The table lists the density of states near the Fermi level, outward shift of the neighbours and maximum shift of a host atom of 10 silicon vacancies, calculated with PBEsol in VASP.

<table>
<tr><th>crystal</th><th>crystal structure</th><th>defect</th><th>DOS within 0.4 eV of the Fermi level (states/eV per atom)</th><th>mean outward shift of neighbours (Å)</th><th>max. shift of a host atom (Å)</th></tr>
<tr><td>NiCuSi</td><td>half-Heusler</td><td>Si vacancy, cell of 23 atoms</td><td>0.54</td><td>−0.025</td><td>0.03</td></tr>
<tr><td>NiSi2</td><td>I4/mmm</td><td>Si vacancy, −0.75% biaxial strain in the (001) plane, cell of 23 atoms</td><td>0.27</td><td>0.049</td><td>0.07</td></tr>
<tr><td>Ta2Si</td><td>I4/mcm</td><td>Si vacancy, cell of 23 atoms</td><td>0.68</td><td>−0.065</td><td>0.07</td></tr>
<tr><td>MoSi2</td><td>I4/mmm</td><td>Si vacancy, cell of 26 atoms</td><td>0.37</td><td>0.006</td><td>0.10</td></tr>
<tr><td>TaSi2</td><td>P6_222</td><td>Si vacancy (site 1 of 2), cell of 26 atoms</td><td>0.30</td><td>−0.033</td><td>0.12</td></tr>
<tr><td>WSi2</td><td>I4/mmm</td><td>Si vacancy, cell of 26 atoms</td><td>0.33</td><td>−0.014</td><td>0.13</td></tr>
<tr><td>Ir2RuSi6</td><td>P-3m1</td><td>Si vacancy (next to 1 Ir, 3 Ru and 6 Si), cell of 35 atoms</td><td>0.44</td><td>−0.029</td><td>0.26</td></tr>
<tr><td>Si5GeSn2</td><td>R3m</td><td>Si vacancy (next to 4 Sn), cell of 31 atoms</td><td>0.19</td><td>−0.325</td><td>0.42</td></tr>
<tr><td>Si6GeSn3</td><td>R3m</td><td>Si vacancy (site 5 of 6), cell of 29 atoms</td><td>0.23</td><td>−0.433</td><td>1.27</td></tr>
<tr><td>Si5Sn</td><td>P-3m1</td><td>Si vacancy (site 2 of 5), cell of 35 atoms</td><td>0.19</td><td>−0.473</td><td>1.99</td></tr>
</table>

Crystals that contain tin (3 of them) have an average density of states near the Fermi level of 0.20 states/eV per atom, and the others one of 0.42 states/eV per atom. On the whole, the density of states near the Fermi level is lower where the maximum shift of a host atom is larger. The Si vacancy in Ir2RuSi6 and the Si vacancy in NiSi2 go against this: the Si vacancy in Ir2RuSi6 has the larger maximum shift of a host atom (0.26 Å against 0.07 Å), yet its density of states near the Fermi level is higher (0.44 states/eV per atom against 0.27 states/eV per atom).